**Band gaps of crystals with the zinc-blende structure**

For 8 crystals with the zinc-blende structure we calculated the band gaps with PBEsol in GPAW, and the table collects those values. One thing to keep in mind: the structures were relaxed beforehand with a different method, PBE. The mean atomic mass is set by the formula alone, and the calculations don't enter into it.

```
crystal  band gap (eV)  mean atomic mass (u)
GePb              0.00                 139.9
InSb              0.00                 118.3
RuSi              0.32                  64.6
SiSn              0.36                  73.4
ZnO               0.55                  40.7
SiGe              0.60                  50.4
ZnSe              1.05                  72.2
ZnS               1.88                  48.7
```

Now compare band gap with mean atomic mass: crystals with a larger band gap mostly have a lower mean atomic mass. If you compare ZnSe with ZnO, it goes against the trend. ZnSe has the larger band gap (1.05 eV against 0.55 eV), and still its mean atomic mass (72.2 u) is higher than that of ZnO (40.7 u). Averaged over the 3 crystals that contain zinc, the band gap is 1.16 eV, while the others come to 0.26 eV.